The table below gives the minimum direct gap and mean nearest-neighbour distance of 13 crystals of four elements. I calculated all values with r2SCAN in the unnamed plane-wave code.

```
crystal,structure,minimum direct gap (eV),mean nearest-neighbour distance (Å)
Ag2SnTe2Se,Cmc2_1,0.2,2.6864
Zn4Cd2Te3S3,Cm,1.0,2.4616
Ba3In2O5F2,I4/mmm,3.3,2.3454
YSc2In2N5,C2/m,1.9,2.2713
Li2YInO4,I-4m2,3.7,2.1960
MgHf2ZnO6,R3,5.2,2.0326
YAl2GaN4,I4/mmm,2.3,2.0324
InGaZnO4,Imma,2.3,2.0192
Na2La2Ti3O10,I4/mmm,2.7,2.0033
Mg2ZnHgO4,Amm2,1.0,1.9896
ZrHfGe2O8,Pmmm,1.8,1.9622
NaLiI6O16,P-4,3.7,1.8705
Si3GeSn2N8,Pm,2.5,1.7851
```

- The minimum direct gap ranges from 0.2 eV for Ag2SnTe2Se to 5.2 eV for MgHf2ZnO6.
- The mean nearest-neighbour distance does not follow the minimum direct gap in any evident way here.
- The 8 crystals that contain oxygen have a mean minimum direct gap of 3.0 eV, and the others one of 1.6 eV.

Calculations of this kind do not show whether all of these crystals can be made, and some of them exist only on paper.